For this report, the mean nearest-neighbour distance, effective electron mass and effective hole mass of 8 crystals of space group Pm were calculated with PBEsol using VASP, and the results are collected in the following table.

```
crystal,mean nearest-neighbour distance (Å),electron mass (mₑ),hole mass (mₑ)
AlGa2As3,2.4535,0.1,0.123
AlGa2InAs2P2,2.4233,0.1,0.149
Al4Ga3InAs2P6,2.3793,0.3,0.221
Al2GaBP2N2,1.8685,0.4,0.384
Sc2AlBN4,1.8022,1.2,0.638
MgZnSn2O4,2.0602,0.4,0.641
Si4GePbN8,1.7814,0.5,1.585
Mg2Ge3Sn3O8,2.0139,0.4,3.094
```

Of all the crystals in the table, Mg2Ge3Sn3O8 has the largest effective hole mass at 3.094 mₑ, while AlGa2As3 has the smallest effective hole mass at 0.123 mₑ. The effective hole mass and the effective electron mass appear to be linked, since a larger effective hole mass generally comes with a larger effective electron mass in this set. When Mg2Ge3Sn3O8 and Sc2AlBN4 are compared, the tendency is reversed: Mg2Ge3Sn3O8 has the larger effective hole mass, 3.094 mₑ against 0.638 mₑ, yet its effective electron mass is smaller, 0.4 mₑ against 1.2 mₑ. A mean effective hole mass of 0.303 mₑ is found for the 5 crystals that contain aluminium, against 1.773 mₑ for all the others.